Calculated change in volume per atom, distance to the site's neighbours and substitution energy of phosphorus-doped crystals that contain germanium

The table lists the change in volume per atom, distance to the site's neighbours and substitution energy of 17 phosphorus-doped crystals that contain germanium, calculated with PBE in GPAW.

```
crystal	crystal structure	defect	change in volume (%)	mean distance to neighbours (Å)	substitution energy (eV)
GeO2	P4_2/mnm	P-doped, cell of 24 atoms	8.425	2.22	6.441
SnGeSiC	R3m	P-doped, cell of 28 atoms	3.881	2.26	-1.032
Si2GeC	P3m1	P-doped, cell of 36 atoms	3.506	2.41	-1.158
SiGe5	Cm	P-doped, +1.5% biaxial strain in the (11-20) plane, cell of 24 atoms	0.479	2.50	0.161
SiGe	Imm2	P-doped, −1% biaxial strain in the (001) plane, cell of 32 atoms	0.273	2.41	0.135
Si3Ge5	P3m1	P-doped, cell of 32 atoms	0.173	2.46	0.311
Si5Ge7	P3m1	P-doped, cell of 36 atoms	0.170	2.42	0.296
SiGe6Sn	P3m1	P-doped, cell of 32 atoms	0.121	2.50	0.236
Si5GeSnC5	R3	P-doped, cell of 24 atoms	0.086	1.80	1.022
Si8Ge3Sn	P3m1	P-doped, cell of 36 atoms	-0.148	2.39	0.424
Si5Ge3	P3m1	P-doped, −3% biaxial strain in the (0001) plane, cell of 32 atoms	-0.153	2.37	0.262
Si9Ge7	P3m1	P-doped, cell of 48 atoms	-0.205	2.40	0.409
Si7Ge5	P3m1	P-doped, cell of 36 atoms	-0.386	2.41	0.447
Si4Ge	R3m	P-doped, cell of 30 atoms	-0.639	2.37	0.370
Si7Ge	Pm	P-doped, cell of 32 atoms	-0.943	2.36	0.201
Si6GeSn	P-42m	P-doped, cell of 32 atoms	-1.121	2.38	0.351
Ge4Sn	R3m	P-doped, cell of 30 atoms	-1.679	2.46	0.122
```

The change in volume per atom ranges from -1.679 % for P-doped Ge4Sn to 8.425 % for P-doped GeO2. The substitution energy does not rise or fall with the change in volume per atom in any consistent manner here. Averaged over the 3 crystals that contain carbon, the change in volume per atom comes to 2.491 %, compared with 0.312 % for the rest. The energies are for neutral defects, where atoms are exchanged with the pure elements.